Calculations with PBE in VASP 6.6.1 gave the density and volume per atom of 10 crystals of space group Pm-3m. These values are collected in the table. The mean atomic mass comes from the formula alone. No calculation is needed for it.

| crystal | density (g/cm³) | mean atomic mass (u) | volume per atom (Å³) |
|---|---|---|---|
| Mg6F | 0.92 | 23.5 | 42.38 |
| NbAl6 | 1.81 | 36.4 | 33.33 |
| CsSb6 | 3.58 | 123.4 | 57.30 |
| Sc3Te2 | 4.27 | 78.0 | 30.31 |
| NaMo6 | 4.39 | 85.5 | 32.34 |
| Ga4O3 | 5.54 | 46.7 | 13.99 |
| BePd3B | 8.21 | 67.8 | 13.71 |
| PrBi3H | 9.96 | 153.8 | 25.64 |
| NaHf3NbBi3 | 10.10 | 159.8 | 26.28 |
| Cr3PtC | 10.56 | 72.6 | 11.42 |

The volume per atom is largest for CsSb6 and smallest for Cr3PtC. The values are 57.30 Å³ and 11.42 Å³. Where the density is higher, the volume per atom is mostly smaller. Check NaHf3NbBi3 and Ga4O3 for yourself. NaHf3NbBi3 has the higher density (10.10 g/cm³, against 5.54 g/cm³ for Ga4O3), yet its volume per atom (26.28 Å³) is larger than that of Ga4O3 (13.99 Å³). NaHf3NbBi3 has the larger volume per atom, yet it is the denser of the two. Its atoms are heavier on average: 159.8 u against 46.7 u for Ga4O3. That accounts for it, since density is mean atomic mass over volume per atom.

Expect slightly low densities from PBE. It usually gives volumes slightly larger than measured.